For 11 point defects in crystals that contain gallium, I calculated the maximum gap near the Fermi level and maximum atomic spin moment with r2SCAN+D3(BJ) in GPAW 26.7.0. The results are in the table below. The calculations used crystal structures that had previously been relaxed with PBE.

| crystal | crystal structure | defect | max. gap near the Fermi level (eV) | max. spin moment of an atom (μB) |
|---|---|---|---|---|
| CsGaS2 | C2/c | Cs vacancy, cell of 31 atoms | 3.60 | 0.06 |
| Al3GaAs2P2 | Pmm2 | As vacancy (next to 4 Al), cell of 31 atoms | 0.42 | 0.07 |
| Al4GaP5 | R3m | P vacancy (site 2 of 5), cell of 29 atoms | 0.96 | 0.10 |
| GaAlN2 | R3m | Pb-doped, cell of 28 atoms | 1.53 | 0.11 |
| GaP | wurtzite | Ga vacancy, −1.5% biaxial strain in the (0001) plane, cell of 35 atoms | 1.53 | 0.12 |
| Ga3AlAs4 | Cm | Ga vacancy (site 1 of 3), cell of 31 atoms | 0.64 | 0.18 |
| Al5GaN6 | P31m | 16.7% C | 3.05 | 0.19 |
| Al4Ga4As3P5 | Cm | Ga vacancy (site 1 of 4), cell of 31 atoms | 1.24 | 0.20 |
| Al2GaIn3N6 | P3m1 | Si-doped, cell of 36 atoms | 0.33 | 0.20 |
| Zn2Al3GaO8 | R-3m | Zn vacancy, cell of 27 atoms | 3.57 | 0.32 |
| AlGaO3 | R3c | Al vacancy, cell of 39 atoms | 3.69 | 0.33 |

Across these crystals, the maximum gap near the Fermi level and the maximum atomic spin moment vary without any clear relation to each other. For the Cs vacancy in CsGaS2 and the Zn vacancy in Zn2Al3GaO8, the maximum gap near the Fermi level hardly differs (3.60 eV against 3.57 eV), while the maximum atomic spin moment differs clearly (0.06 μB against 0.32 μB).